Calculated band gaps are given for 11 crystals that contain gallium. The calculations used HSE06 and were run in VASP. Structures were taken from a prior relaxation with r2SCAN. Mean atomic masses in the table are derived from the formulae, not from the calculations.

| crystal | structure | band gap (eV) | mean atomic mass (u) |
|---|---|---|---|
| GaAlN2 | Cm | 4.291 | 31.2 |
| Al2GaP3 | Imm2 | 2.321 | 36.1 |
| YScGaN3 | Imm2 | 2.006 | 40.9 |
| Al2GaSbP2 | Imm2 | 1.468 | 51.2 |
| Al3Ga2As4P | Imm2 | 2.076 | 55.1 |
| GaAlAs2 | I-42d | 2.106 | 61.6 |
| AlGaSbAs | R3m | 0.174 | 73.3 |
| Ga5InAs6 | P3m1 | 0.887 | 76.1 |
| Al2GaSb3 | P3m1 | 1.247 | 81.5 |
| GaInAs2 | Aem2 | 0.787 | 83.6 |
| AlGaIn3Sb5 | Pm | 0.599 | 105.0 |

Of the crystals listed, GaAlN2 has the largest band gap, at 4.291 eV, and AlGaSbAs the smallest, at 0.174 eV. In general, the mean atomic mass is lower where the band gap is larger. The relation is a tendency, not a rule.

The tendency does not hold for GaAlAs2 compared with YScGaN3. With a larger band gap (2.106 eV, against 2.006 eV for YScGaN3), GaAlAs2 has a higher mean atomic mass, 61.6 u against 40.9 u. The same inconsistency appears for Al2GaSb3 relative to AlGaSbAs. Al2GaSb3 has the larger band gap (1.247 eV vs. 0.174 eV), whereas its mean atomic mass is higher (81.5 u vs. 73.3 u). Averaged over the 3 crystals that contain indium, the band gap is 0.758 eV, against 1.961 eV for the remaining crystals.